# Computed density and mean nearest-neighbour distance across crystals of space group I4/mcm that contain oxygen

The table below lists the density and mean nearest-neighbour distance of 10 crystals of space group I4/mcm that contain oxygen, calculated with SevenNet-0 in SevenNet 0.13.0. Mean atomic masses were derived from the formulas, not obtained from the calculations.

```
crystal,mean atomic mass (u),density (g/cm³),mean nearest-neighbour distance (Å)
ScAlO3,24.0,4.096,1.9312
YAlO3,32.8,5.263,1.9831
SrTiO3,36.7,4.973,2.1157
CaRuO3,37.8,5.307,2.0763
AlInO3,38.0,6.027,1.9615
LaAlO3,42.8,6.380,2.0423
LaScO3,46.4,5.736,2.1621
SrRuO3,47.3,6.266,2.1220
LaGaO3,51.3,7.055,2.0917
RbBa4Sb3O,112.9,4.883,2.9088
```

The largest mean nearest-neighbour distance in the table belongs to RbBa4Sb3O (2.9088 Å), the smallest to ScAlO3 (1.9312 Å). Crystals with a larger mean nearest-neighbour distance mostly have a higher mean atomic mass as well, though not in every case. One exception: SrTiO3 has the larger mean nearest-neighbour distance (2.1157 Å against 2.0423 Å for LaAlO3), yet its mean atomic mass (36.7 u) is lower than that of LaAlO3 (42.8 u).